This section collects the outward shift of the neighbours and maximum shift of a host atom of 11 silicon vacancies. Every value was obtained from PBE calculations carried out in Quantum ESPRESSO.

| crystal | crystal structure | defect | mean outward shift of neighbours (Å) | max. shift of a host atom (Å) |
|---|---|---|---|---|
| NiSi2 | fluorite | Si vacancy, cell of 23 atoms | 0.05 | 0.1 |
| CoMoSi | half-Heusler | Si vacancy, cell of 23 atoms | 0.06 | 0.1 |
| SiGeO4 | P-42_1m | Si vacancy, cell of 23 atoms | 0.12 | 0.2 |
| MoSi2C3 | P3m1 | Si vacancy (site 2 of 2), cell of 23 atoms | 0.21 | 0.3 |
| SiGe | Pmma | Si vacancy, cell of 31 atoms | -0.18 | 0.3 |
| SiSn | Imm2 | Si vacancy, cell of 31 atoms | -0.28 | 0.4 |
| Si3GeO8 | C2 | Si vacancy (site 2 of 2), cell of 23 atoms | -0.16 | 0.5 |
| SiGe2 | P3m1 | Si vacancy (site 1 of 2), cell of 23 atoms | -0.13 | 0.5 |
| Si2GeO6 | C2 | Si vacancy, cell of 35 atoms | -0.27 | 1.0 |
| Si14GeSn | P-42m | Si vacancy (site 4 of 5), cell of 31 atoms | -0.37 | 1.3 |
| Si3Ge5Sn2 | Cm | Si vacancy (site 2 of 3), cell of 29 atoms | -0.53 | 2.0 |

On the whole, the maximum shift of a host atom runs against the outward shift of the neighbours, with crystals of larger outward shift of the neighbours mostly showing a smaller maximum shift of a host atom. A counterexample is provided by the Si vacancy in MoSi2C3, whose outward shift of the neighbours of 0.21 Å is larger than the 0.05 Å of the Si vacancy in NiSi2, while its maximum shift of a host atom of 0.3 Å is larger than that of the Si vacancy in NiSi2, which is 0.1 Å.